**Results for crystals that contain titanium: density, mean nearest-neighbour distance and formation energy**

The table lists the density, mean nearest-neighbour distance and formation energy of 11 crystals that contain titanium, which we calculate with PBEsol in VASP. The column for the mean atomic mass follows from each formula and needs no calculation.

```
crystal      structure  mean atomic mass (u)  density (g/cm³)  mean nearest-neighbour distance (Å)  formation energy (eV/atom)
TiAlN2           P-4m2                    26            3.793                               1.9294                     -1.3242
Ti4TeS7            R3m                    45            3.869                               2.4106                     -1.2531
ZrTi2VSi4         Pmmm                    44            4.965                               2.5999                     -0.5115
Sr3ZrTiO7         I4mm                    43            5.138                               2.1273                     -3.2336
ZrTiSi          P4/nmm                    56            5.394                               2.6891                     -0.8352
TiGe2SnO8         Cmm2                    37            5.879                               1.9142                     -2.0844
Ti4In2CN         P-3m1                    56            6.454                               2.3110                     -0.9996
HfTi5C3N3           Cm                    41            6.857                               2.1085                     -1.4536
ZrTiCu2           Amm2                    67            7.103                               2.5674                     -0.0567
Ti2AlNiCu12       Fmm2                    59            8.169                               2.5059                     -0.0635
SrTiNi2Bi2         R3m                   112            8.448                               2.5725                     -0.3949
```

Among the crystals, ZrTiSi reaches the largest mean nearest-neighbour distance with 2.6891 Å, while TiGe2SnO8 shows the smallest mean nearest-neighbour distance with 1.9142 Å. In most cases a higher formation energy comes with a larger mean nearest-neighbour distance. A case that does not fit is the comparison of ZrTiCu2 (formation energy -0.0567 eV/atom, mean nearest-neighbour distance 2.5674 Å) with ZrTiSi (formation energy -0.8352 eV/atom, mean nearest-neighbour distance 2.6891 Å), where the higher formation energy is accompanied by a smaller mean nearest-neighbour distance.